Screening of crystals that contain tin by longitudinal speed of sound and Young's modulus

The table below lists the longitudinal speed of sound and Young's modulus of 11 crystals that contain tin, all calculated with PET-OMat-S in UPET 0.3.1.

```
crystal             longitudinal speed of sound (km/s)  Young's modulus (GPa)
Mg2SnO4 (Pbam)                                     6.7                 167.73
Ge3Sn3N8 (C2)                                      5.9                 169.32
AlFe2Sn (R-3m)                                     5.6                 194.12
Fe6SiGeSn (P-6)                                    4.8                 100.64
Fe5NiGeSn (Amm2)                                   4.7                 141.22
Ge3SnSe4 (Cmmm)                                    4.1                  77.18
Co3CuAg2Sn2 (Pmm2)                                 4.0                  89.24
NiPtSn2 (P-3m1)                                    4.0                 113.40
InNi2Sn (Heusler)                                  4.0                  68.10
InAuSn3 (Cc)                                       2.8                  31.33
LaSnPb2 (P4/mmm)                                   2.8                  48.39
```

AlFe2Sn stands out with the highest Young's modulus in the table (194.12 GPa), and InAuSn3 has the lowest Young's modulus (31.33 GPa). As a rule, though not without exceptions, a crystal with a higher Young's modulus in this table also has a higher longitudinal speed of sound. An exception to this trend shows up with AlFe2Sn and Mg2SnO4. Although AlFe2Sn has the higher Young's modulus of the two (194.12 GPa against 167.73 GPa), its longitudinal speed of sound is lower, at 5.6 km/s against 6.7 km/s. NiPtSn2 and Ge3SnSe4 break the pattern as well: NiPtSn2 has the higher Young's modulus (113.40 GPa against 77.18 GPa), yet its longitudinal speed of sound is lower than that of Ge3SnSe4 (4.0 km/s against 4.1 km/s).